### Crystals of three elements, with calculated mean nearest-neighbour distance and density

The mean nearest-neighbour distance and density listed here for 12 crystals of three elements are calculated values. We obtained them with SevenNet-0+D3(BJ) in SevenNet. Unlike the other columns, the mean atomic mass does not come from the calculations but from the formula of each crystal.

```
crystal	structure	mean nearest-neighbour distance (Å)	mean atomic mass (u)	density (g/cm³)
ZrPbBr6	P312	2.697	97.23	4.8
BaTl2O2	R-3m	2.653	115.62	8.3
HfSeS	P3m1	2.580	96.51	7.1
Hf3SeS5	Cm	2.536	86.08	6.6
WSeS	Cm	2.447	98.29	8.7
WMoS4	P-3m1	2.405	68.01	6.6
Na2PdF6	Fm-3m	2.128	29.60	3.6
ScAlN2	I4_1/amd	2.024	24.99	4.2
ScGaN2	P3m1	1.989	35.67	4.6
MgZn3O4	P3m1	1.985	35.56	4.9
Ga3InN4	P3m1	1.969	47.50	6.3
GaAlN2	P-4m2	1.909	31.18	4.7
```

Across the table, a higher mean atomic mass tends to go with a larger mean nearest-neighbour distance. Compare Ga3InN4 with Na2PdF6. Although Ga3InN4 has the higher mean atomic mass (47.50 u, against 29.60 u), its mean nearest-neighbour distance of 1.969 Å is smaller than the 2.128 Å of Na2PdF6. The mean nearest-neighbour distance ranges from 1.909 Å for GaAlN2 to 2.697 Å for ZrPbBr6.